Mean nearest-neighbour distance, formation energy and density for crystals that contain tantalum

Here we look at 16 crystals that contain tantalum. Their mean nearest-neighbour distance, formation energy and density were calculated with MACE-MPA-0, using MACE 0.3.16, and are collected in the table. Unlike the other columns, the mean atomic mass comes straight from the formula and not from the calculations.

```
crystal      structure  mean nearest-neighbour distance (Å)  formation energy (eV/atom)  mean atomic mass (u)  density (g/cm³)
Ca2TaBiO6         Amm2                                 2.02                       −2.62                  56.6              4.2
SrLi2Ta2S7      I4/mmm                                 2.50                       −1.14                  57.3              4.4
KSc2TaO6          P4mm                                 2.08                       −3.01                  40.6              5.1
Ca2TiTaO6       P4/mmm                                 2.11                       −3.12                  40.5              5.4
SrLi2TaNbO7     P4/mmm                                 2.06                       −2.86                  40.6              5.4
Ca2TaInO6         I4/m                                 2.11                       −2.80                  47.2              5.9
TaNb2N3             Cm                                 2.22                       −1.09                  68.1             10.4
Ta2Nb2MoC5        R-3m                                 2.22                       −0.44                  70.4             10.5
Ta2Nb3N5          Immm                                 2.19                       −0.94                  71.1             10.6
Ta3Nb4N7          C2/m                                 2.15                       −0.96                  72.3             10.8
TaNbN2              Pm                                 2.07                       −1.00                  75.5             11.0
Ta5V3N8           Fmm2                                 2.15                       −0.98                  73.1             11.9
ZrTa3WC5            Cm                                 2.21                       −0.58                  87.8             12.8
TaWN2             P3m1                                 1.98                       −0.47                  98.2             13.4
Ta5NbN6          P-62m                                 2.07                       −1.03                  90.1             13.4
Ta3WC4            C2/m                                 2.19                       −0.44                  96.8             14.6
```

As a rule, the density and the mean atomic mass rise together here, although the rule need not hold for every pair. A case that runs against it is Ca2TiTaO6, whose density of 5.4 g/cm³ exceeds the 4.2 g/cm³ of Ca2TaBiO6, while its mean atomic mass of 40.5 u is lower than the value for Ca2TaBiO6, 56.6 u. The lower density of Ca2TaBiO6 comes from its volume per atom of 22.1 Å³, against 12.5 Å³ for Ca2TiTaO6. This holds even though its atoms are heavier on average. Of the crystals in the table, Ta3WC4 has the highest density, 14.6 g/cm³, and Ca2TaBiO6 the lowest, 4.2 g/cm³.